**Computed mean nearest-neighbour distance and lattice parameter c for a set of crystals of the WC type**

The table below gives the mean nearest-neighbour distance and lattice parameter c for 10 crystals of the WC type. All values were obtained from PBE calculations carried out in GPAW.

```
crystal,mean nearest-neighbour distance (Å),c (Å)
SiSb,3.1174,5.04
ZrGa,2.9838,4.76
LiRh,2.6731,4.38
NiAu,2.7207,4.37
PbTe,3.3113,4.18
WGe,2.5886,3.62
MoSb,2.7385,3.60
MoB,2.2745,2.99
ZrC,2.3892,2.93
SiC,2.0980,2.57
```

The lattice parameter c and the mean nearest-neighbour distance are positively correlated: where the lattice parameter c is larger, the mean nearest-neighbour distance is usually larger too. This trend is not without exceptions. ZrGa has a larger lattice parameter c than PbTe (4.76 Å against 4.18 Å), yet its mean nearest-neighbour distance is smaller (2.9838 Å against 3.3113 Å). Among the crystals considered, PbTe has the largest mean nearest-neighbour distance (3.3113 Å), whereas SiC has the smallest mean nearest-neighbour distance (2.0980 Å).